I ran PBEsol calculations in VASP for 10 films that contain arsenic, and the table gives the minimum direct gap and electron affinity that came out of them.

| crystal | crystal structure | film | minimum direct gap (eV) | electron affinity (eV) |
|---|---|---|---|---|
| PaSbAs(100) | – | 9 Å, As at the surface | 0.24 | 4.2 |
| Sr4As2O(100) | I4/mmm | 9.6 Å | 0.52 | 2.1 |
| In5Sb2As3(100) | I-4m2 | 8.9 Å | 0.62 | 4.0 |
| AlIn4AsP4(11-20) | R3m | 6.2 Å | 0.66 | 4.7 |
| AlBSbAs(11-20) | R3m | 7.7 Å | 0.81 | 4.4 |
| Ga3In2As5(010) | Cm | 8.2 Å | 1.05 | 4.0 |
| Al4SbAs2P(11-20) | R3m | 8.1 Å | 1.13 | 4.4 |
| AlGaAsP(11-20) | – | 8 Å, As at the surface | 1.47 | 4.3 |
| GaInAs2(100) | Pmn2_1 | 4.1 Å | 1.71 | 3.7 |
| AlAuAsBr(010) | Cc | 9.1 Å | 1.76 | 3.6 |

Knowing the minimum direct gap of a crystal in this table tells me little about its electron affinity. I find the largest minimum direct gap for AlAuAsBr(010), 1.76 eV, and the smallest for PaSbAs(100), 0.24 eV.